**The distance to the site's neighbours and change in volume per atom of point defects in crystals that contain tellurium**

Here we turn to 15 point defects in crystals that contain tellurium, whose distance to the site's neighbours and change in volume per atom were calculated with PET-OMAD-S. All calculations were made in UPET, and the table below sets out the results.

| crystal | crystal structure | defect | mean distance to neighbours (Å) | change in volume (%) |
|---|---|---|---|---|
| Cd3Te2Se | C2 | As-doped, cell of 24 atoms | 2.600 | -0.34 |
| ZnHgTeS | P3m1 | Al-doped, cell of 32 atoms | 2.325 | -1.01 |
| TeS3 | Im-3m | P-doped, cell of 32 atoms | 2.453 | -1.76 |
| Hg2TeS | R3m | Bi-doped, cell of 28 atoms | 2.857 | -1.24 |
| Re3MoTe4S4 | R3m | As-doped, cell of 24 atoms | 2.622 | -1.14 |
| Hg4TeS3 | P-4m2 | 25% Bi | 2.716 | 8.73 |
| Pb8Te7Se | C2/m | 6.25% Sb | 3.096 | -0.69 |
| SbAsTe2S | R3m | Se-doped, cell of 35 atoms | 2.933 | 0.36 |
| ZnCu2SiTe4 | I-42m | Hg-doped, cell of 32 atoms | 2.801 | 1.28 |
| Sb4Te3S3 | P1 | Hf-doped, cell of 30 atoms | 2.727 | 1.66 |
| Zn2TeSe | P3m1 | 25% Al | 2.607 | 3.67 |
| Mg5CdTe6 | C2 | Sb-doped, cell of 36 atoms | 3.031 | 1.13 |
| HgCdTe2 | P-4m2 | 12.5% Al | 2.657 | -0.63 |
| Mg3ZnTe2S2 | Cmm2 | Se-doped, cell of 32 atoms | 2.574 | 0.93 |
| Hg4Te3Se | P-43m | As-doped, cell of 32 atoms | 2.564 | -0.49 |

Between the distance to the site's neighbours and the change in volume per atom no clear relation can be seen in this table. Of all the crystals in the table, Hg4TeS3 with 25% Bi has the largest change in volume per atom, 8.73 %, and P-doped TeS3 the smallest, -1.76 %. Compare Hg4TeS3 with 25% Bi and Hf-doped Sb4Te3S3, whose distance to the site's neighbours values, 2.716 Å and 2.727 Å, nearly coincide. The change in volume per atom is 8.73 % for Hg4TeS3 with 25% Bi and 1.66 % for Hf-doped Sb4Te3S3, a clear difference.